**Calculated surface energy and mean nearest-neighbour distance of films that contain thallium**

What follows is a table of 15 films that contain thallium together with their surface energy and mean nearest-neighbour distance. The values are not measured but calculated, using PET-OMAD-S as implemented in UPET.

| crystal | crystal structure | film | surface energy (J/m²) | mean nearest-neighbour distance (Å) |
|---|---|---|---|---|
| GaTlAsP(11-20) | P3m1 | 8.2 Å | 0.37 | 2.4420 |
| TlSe(101) | I4/mcm | 5.2 Å | 0.25 | 2.7931 |
| ZnTl2GeSe4(100) | I-42m | 7.9 Å | 0.18 | 2.5916 |
| AlTlAsP(11-20) | P3m1 | 10.3 Å | 0.44 | 2.4491 |
| VTlC2(11-20) | R3m | 5.2 Å | 1.41 | 1.9150 |
| TlBiS2(11-20) | R-3m | 6.1 Å | 0.63 | 2.8182 |
| BaTl2(11-20) | P6_3/mmc | 7.9 Å | 0.53 | 3.2773 |
| AlTlSeS(11-20) | R3m | 5.5 Å | 0.30 | 2.4847 |
| ScTlS2(11-20) | P6_3/mmc | 7.6 Å | 0.59 | 2.5870 |
| Ba2TlPCl2(11-20) | P-6m2 | 4.4 Å | 0.31 | 2.9747 |
| InTlS2(11-20) | P6_3/mmc | 5.7 Å | 0.46 | 2.6086 |
| VTlO3(010) | Pbcm | 11.0 Å | 0.22 | 1.8778 |
| ScTlSe2(11-20) | R-3m | 7.8 Å | 0.52 | 2.7100 |
| KTlCl2(10-10) | P-3m1 | 7.5 Å | 0.14 | 2.9678 |
| AlGaTlP3(010) | Imm2 | 6.0 Å | 0.81 | 2.3968 |

The surface energies range from 0.14 J/m² for KTlCl2(10-10) up to 1.41 J/m² for VTlC2(11-20). As far as this set of crystals is concerned, the surface energy gives no clear indication of the mean nearest-neighbour distance.